# Longitudinal speed of sound, density, lattice parameter a and Poisson's ratio for crystals of space group P4/nmm that contain molybdenum

We calculated the longitudinal speed of sound, density, lattice parameter a and Poisson's ratio of 6 crystals of space group P4/nmm that contain molybdenum with PBEsol, using the unnamed code. The values are collected below.

| crystal | longitudinal speed of sound (km/s) | density (g/cm³) | a (Å) | Poisson's ratio |
|---|---|---|---|---|
| TiMo2N | 7.17 | 8.4 | 3.055 | 0.2928 |
| MoSiGe | 7.33 | 7.7 | 3.243 | 0.1721 |
| NbMo | 5.98 | 9.6 | 3.189 | 0.3338 |
| KLaMoO4 | 5.32 | 5.5 | 3.973 | 0.3062 |
| TiCuMo | 6.11 | 8.1 | 3.119 | 0.3019 |
| MoSiAs | 6.37 | 7.3 | 3.438 | 0.2832 |

Of all entries, MoSiGe reaches the highest longitudinal speed of sound with 7.33 km/s, while KLaMoO4 stays at 5.32 km/s, the lowest value listed. The Poisson's ratio mostly runs against the longitudinal speed of sound. A crystal whose longitudinal speed of sound is higher usually has a lower Poisson's ratio. An exception appears with TiMo2N, whose longitudinal speed of sound of 7.17 km/s exceeds that of MoSiAs (6.37 km/s). Its Poisson's ratio, 0.2928, is nevertheless higher than that of MoSiAs, 0.2832.